Ran 8 crystals of space group P1 in VASP with r2SCAN. The table lists the resulting effective electron mass and band gap.

<table>
<tr><th>crystal</th><th>electron mass (mₑ)</th><th>band gap (eV)</th></tr>
<tr><td>Al3InP2O10</td><td>1.8</td><td>4.184</td></tr>
<tr><td>Si3CO8</td><td>0.6</td><td>6.616</td></tr>
<tr><td>Y5In3O12</td><td>0.4</td><td>3.755</td></tr>
<tr><td>Al2TeSe2</td><td>0.4</td><td>2.516</td></tr>
<tr><td>Na3AgGe2S6</td><td>0.4</td><td>1.943</td></tr>
<tr><td>Sn4Se5S3</td><td>0.3</td><td>1.873</td></tr>
<tr><td>Be2SiSnSb2As2</td><td>0.3</td><td>0.404</td></tr>
<tr><td>Zn4SiGe3N8</td><td>0.2</td><td>2.431</td></tr>
</table>

Effective electron mass and band gap tend to rise together here. There are exceptions. Compare Sn4Se5S3 and Zn4SiGe3N8. Sn4Se5S3 has the larger effective electron mass, 0.3 mₑ against 0.2 mₑ. But its band gap is smaller, 1.873 eV against 2.431 eV. Effective electron mass runs from 0.2 mₑ for Zn4SiGe3N8 up to 1.8 mₑ for Al3InP2O10.